# Mean nearest-neighbour distance and density of states near the Fermi level of films with (11-20) faces that contain gallium from calculation

We calculate the mean nearest-neighbour distance and density of states near the Fermi level of 14 films with (11-20) faces that contain gallium with PBEsol, using VASP, and collect the results in the table below.

```
crystal              crystal structure                     film  mean nearest-neighbour distance (Å)  DOS within 0.2 eV of the Fermi level (states/eV per atom)
GaBSbN(11-20)                     P3m1                    5.2 Å                               1.7655                                                      0.155
Ga2AsN(11-20)                      R3m                    5.4 Å                               2.0405                                                      0.422
Zr5Be3Ga2B5(11-20)                   –   8 Å, Ga at the surface                               2.1072                                                      0.498
Al5Ga2Cu7(11-20)                     –  10 Å, Ga at the surface                               2.4779                                                      0.300
Ga4In6As5P5(11-20)                   –  10 Å, Ga at the surface                               2.5992                                                      0.561
GaInBiSb(11-20)                    R3m                    6.8 Å                               2.7395                                                      0.126
LaGa2(11-20)                         –   8 Å, Ga at the surface                               2.7415                                                      0.833
GaInTe2(11-20)                    R-3m                    8.4 Å                               2.7945                                                      0.387
BaGaAg2(11-20)                    R-3m                    4.6 Å                               2.8040                                                      0.819
Sr5Al3Ga5Sn2(11-20)                  –  11 Å, Sn at the surface                               2.8101                                                      0.634
SrAlGa(11-20)                        –  11 Å, Al at the surface                               2.8162                                                      0.902
Sr5Al3Ga5Cd2(11-20)                  –  11 Å, Cd at the surface                               2.8209                                                      0.736
Sr5Al3Ga5In2(11-20)                  –  11 Å, In at the surface                               2.8224                                                      0.799
La3Ga4Hg2(11-20)                     –   8 Å, Ga at the surface                               2.9983                                                      0.855
```

Sort the table by mean nearest-neighbour distance, and the density of states near the Fermi level mostly increases along with it. Compare GaInBiSb(11-20) and Ga2AsN(11-20): the mean nearest-neighbour distance is 2.7395 Å for GaInBiSb(11-20) and 2.0405 Å for Ga2AsN(11-20), while the density of states near the Fermi level is 0.126 states/eV per atom and 0.422 states/eV per atom. So GaInBiSb(11-20) has the larger mean nearest-neighbour distance but a lower density of states near the Fermi level.